Distance to the site's neighbours, gap between filled and empty levels, change in volume per atom and maximum atomic spin moment of point defects in crystals that contain tantalum

This table holds the distance to the site's neighbours, gap between filled and empty levels, change in volume per atom and maximum atomic spin moment that I calculated for 10 point defects in crystals that contain tantalum. The calculations were done with r2SCAN+D3(BJ)-ATM in the unnamed plane-wave code.

| crystal | crystal structure | defect | mean distance to neighbours (Å) | gap between filled and empty levels (eV) | change in volume (%) | max. spin moment of an atom (μB) |
|---|---|---|---|---|---|---|
| Ta3S5 | P1 | 10% Cl | 2.5378 | 0.0 | 1.6 | 0.5 |
| YTaO4 | P2/c | Sr-doped, cell of 24 atoms | 2.5002 | 0.0 | 3.2 | 0.1 |
| TaVO5 | P2_1/m | 5% N | 1.6617 | 0.6 | 0.2 | 0.5 |
| LiTaO3 | R3c | 12.5% Ga | 1.9681 | 0.7 | -0.3 | 0.6 |
| CaTa4O11 | P6_322 | Zr-doped, cell of 32 atoms | 2.0800 | 0.6 | 2.2 | 0.4 |
| Ca2Ta2O7 | Fd-3m | P-doped, cell of 44 atoms | 2.3701 | 0.5 | 3.1 | 0.5 |
| K2TaNbO6 | P4/mmm | Ru-doped, cell of 40 atoms | 1.9646 | 0.8 | -1.0 | 1.5 |
| Ta2O5 | Cmmm | Y-doped, cell of 28 atoms | 2.2256 | 0.0 | 2.4 | 0.3 |
| LaTaO4 | Cmc2_1 | Sn-doped, cell of 24 atoms | 2.0465 | 0.8 | -0.1 | 0.7 |
| Ba2LaTaO6 | R-3 | N-doped, cell of 30 atoms | 2.0710 | 1.1 | 0.6 | 0.7 |

In most cases I see a larger maximum atomic spin moment go along with a larger gap between filled and empty levels. Zr-doped CaTa4O11 and Ta3S5 with 10% Cl are an exception. Zr-doped CaTa4O11 has the larger gap between filled and empty levels (0.6 eV against 0.0 eV). Yet its maximum atomic spin moment is smaller, at 0.4 μB against 0.5 μB.